This table gives calculated surface energy and minimum direct gap for 12 films with (110) faces. The method is PBEsol, and the program is VASP.

| crystal | crystal structure | film | surface energy (J/m²) | minimum direct gap (eV) |
|---|---|---|---|---|
| CuBr(110) | zinc blende | 7.9 Å | 0.07 | 1.2 |
| CuI(110) | zinc blende | 4.2 Å | 0.16 | 2.0 |
| Rb2Se3(110) | Cmc2_1 | 18.7 Å | 0.18 | 0.8 |
| GeSnTeSe(110) | P4mm | 8.9 Å | 0.26 | 0.4 |
| SnSeS(110) | I4_1md | 5.3 Å | 0.33 | 1.1 |
| RbInS2(110) | I-42d | 10.4 Å | 0.37 | 2.1 |
| ZrTiO4(110) | Pmc2_1 | 7.1 Å | 0.43 | 3.5 |
| TiO2(110) | P4_2/mnm | 13.0 Å | 0.53 | 2.1 |
| ReMoTe2S2(110) | Imm2 | 10.1 Å | 0.59 | 0.3 |
| Ga2AsN(110) | C2/m | 3.4 Å | 0.67 | 0.4 |
| HfTiO4(110) | C2/m | 7.2 Å | 0.69 | 3.5 |
| HfSiO4(110) | F-43m | 5.8 Å | 1.56 | 0.9 |

Sorting by minimum direct gap leaves the surface energy without a recognisable pattern. The 3 crystals that contain titanium have a mean minimum direct gap of 3.0 eV, the others one of 1.0 eV.